Calculations with LDA in the unnamed code gave the mean nearest-neighbour distance and net spin moment per atom of the 13 crystals that contain iron in this table.

| crystal | structure | mean nearest-neighbour distance (Å) | net moment per atom (μB) |
|---|---|---|---|
| FeCoNiPt | Pmmm | 2.52 | 1.334 |
| AlFe2BiO6 | R3 | 1.93 | 0.600 |
| FeIr | R-3m | 2.57 | 0.000 |
| FeO | zinc blende | 1.93 | 1.909 |
| Fe7CuC2 | P4/mmm | 1.98 | 1.306 |
| FeCoNi | Imm2 | 2.40 | 1.459 |
| CrFe3Ge8 | C222 | 2.47 | 0.293 |
| V3Fe3Co2 | P-4m2 | 2.40 | 0.948 |
| FeCu3Se4 | P-43m | 2.33 | 0.375 |
| Mn2FeCo | Pmmm | 2.37 | 1.532 |
| Fe3CoB2 | Fmm2 | 2.08 | 0.862 |
| BiFeO3 | R3c | 2.00 | 0.533 |
| Fe3CoPt8 | P2/m | 2.62 | 1.114 |

Compare Fe7CuC2 (mean nearest-neighbour distance 1.98 Å, net spin moment per atom 1.306 μB) with BiFeO3 (mean nearest-neighbour distance 2.00 Å, net spin moment per atom 0.533 μB): close in mean nearest-neighbour distance, clearly apart in net spin moment per atom. In this table, mean nearest-neighbour distance and net spin moment per atom show no clear relation.